## Computed mean nearest-neighbour distance and density for crystals with the antifluorite structure

We calculate mean nearest-neighbour distance and density for 10 crystals with the antifluorite structure with PBEsol, running GPAW, and list the results below.

| crystal | mean nearest-neighbour distance (Å) | density (g/cm³) |
|---|---|---|
| Be2C | 1.8760 | 2.5 |
| Li2O | 2.0123 | 2.0 |
| V2Co | 2.3779 | 6.4 |
| Ag2O | 2.4506 | 8.5 |
| Ga2Cu | 2.4952 | 7.0 |
| Al2Pt | 2.5555 | 8.0 |
| Ga2Pt | 2.5667 | 10.7 |
| In2Cu | 2.7051 | 8.0 |
| In2Pt | 2.7539 | 11.0 |
| Cd2Ge | 2.7987 | 7.3 |

The mean nearest-neighbour distance spans from 1.8760 Å for Be2C to 2.7987 Å for Cd2Ge. The density and the mean nearest-neighbour distance tend to rise together here: a higher density usually comes with a larger mean nearest-neighbour distance. Ag2O and Cd2Ge do not fit the tendency. With the higher density (8.5 g/cm³ against 7.3 g/cm³), Ag2O still has the smaller mean nearest-neighbour distance (2.4506 Å against 2.7987 Å). We follow one element down its group while the rest stays fixed: Al2Pt 2.5555 Å, Ga2Pt 2.5667 Å, In2Pt 2.7539 Å. The mean nearest-neighbour distance grows at every step.